## Calculated minimum optical phonon frequency, bulk modulus and density for crystals that contain germanium

I calculated the minimum optical phonon frequency, bulk modulus and density of 10 crystals that contain germanium with PET-MAD-S 1.6, using UPET 0.3.1, and the table lists the results.

```
crystal            min. optical phonon at Γ (cm⁻¹)  bulk modulus (GPa)  density (g/cm³)
Ge5Pb (P2_1)                                    38                48.1            6.742
HfGe2SnO8 (I-4)                                125               217.9            7.640
Si5GeSn2 (Cm)                                   77                69.9            3.930
GeSn2Pb (R3m)                                   30                42.0            6.323
Ge8Te4Se3S (C2/m)                             -127                55.3            5.830
Ta3SiGe4 (P-43m)                                23                80.8            7.439
Ag2HgGeS4 (I-4)                                 22                54.5            5.507
Ge3Sn3N8 (R3)                                   99               149.8            6.171
W3Si5Ge (Imm2)                                 132               197.2           10.363
Si5Ge6Sn (C2)                                   79                73.4            4.281
```

No crystal here exceeds the bulk modulus of HfGe2SnO8, which is 217.9 GPa, and none falls below that of GeSn2Pb, which is 42.0 GPa. I see a general tendency for the bulk modulus to be higher in crystals whose minimum optical phonon frequency is higher. The bulk modulus of GeSn2Pb is lower than that of Ge8Te4Se3S (42.0 GPa against 55.3 GPa), even though GeSn2Pb has the higher minimum optical phonon frequency (30 cm⁻¹ against -127 cm⁻¹).

Where the table gives a phonon frequency below zero, I mean an imaginary frequency by it, and I read it as a sign that the structure is not stable in this form.